For 14 crystals that contain germanium, shear modulus, mean nearest-neighbour distance and bulk modulus were calculated with PET-OMat-S, using UPET. The results are collected below.

<table>
<tr><th>crystal</th><th>structure</th><th>shear modulus (GPa)</th><th>mean nearest-neighbour distance (Å)</th><th>bulk modulus (GPa)</th></tr>
<tr><td>HfTaSi3Ge</td><td>Cm</td><td>66.5</td><td>2.58</td><td>136.19</td></tr>
<tr><td>Ge2Pb3Te5</td><td>R-3m</td><td>24.0</td><td>3.13</td><td>43.77</td></tr>
<tr><td>Ta2PtWSi2Ge2</td><td>Pm</td><td>34.4</td><td>2.56</td><td>156.21</td></tr>
<tr><td>Mn3CrGe4</td><td>R3</td><td>84.5</td><td>2.44</td><td>120.41</td></tr>
<tr><td>HfWSi2Ge2</td><td>C2</td><td>96.7</td><td>2.61</td><td>154.81</td></tr>
<tr><td>Ge7Sn5</td><td>R3</td><td>30.0</td><td>2.59</td><td>47.18</td></tr>
<tr><td>Ni2Pd4SiGe2</td><td>Pm</td><td>40.8</td><td>2.41</td><td>145.83</td></tr>
<tr><td>Cr4AlGeC2</td><td>P-6m2</td><td>96.2</td><td>2.14</td><td>172.73</td></tr>
<tr><td>ZrSi3Ge2N8</td><td>R-3m</td><td>161.6</td><td>1.92</td><td>212.03</td></tr>
<tr><td>Si2Ge3Sn5</td><td>Cm</td><td>30.7</td><td>2.60</td><td>46.49</td></tr>
<tr><td>ZrTaSiGe</td><td>Pmn2_1</td><td>35.2</td><td>2.65</td><td>101.66</td></tr>
<tr><td>ZrTiSiGe</td><td>Pmmm</td><td>28.9</td><td>2.70</td><td>112.77</td></tr>
<tr><td>Fe6Si2GeSn3</td><td>P-6m2</td><td>61.4</td><td>2.48</td><td>115.02</td></tr>
<tr><td>FeNiGe2</td><td>Pmc2_1</td><td>62.7</td><td>2.35</td><td>131.09</td></tr>
</table>

In general, the mean nearest-neighbour distance decreases as the bulk modulus increases, though not in every case. Compare HfWSi2Ge2 and Fe6Si2GeSn3. With 154.81 GPa, the bulk modulus of HfWSi2Ge2 is higher than the 115.02 GPa of Fe6Si2GeSn3, yet its mean nearest-neighbour distance, 2.61 Å, is larger than 2.48 Å.

A further case is Ta2PtWSi2Ge2 against FeNiGe2. Although Ta2PtWSi2Ge2 has the higher bulk modulus (156.21 GPa versus 131.09 GPa), its mean nearest-neighbour distance is larger, at 2.56 Å compared with 2.35 Å for FeNiGe2. Ge2Pb3Te5 and ZrSi3Ge2N8 mark the two ends of the range in mean nearest-neighbour distance, with 3.13 Å and 1.92 Å.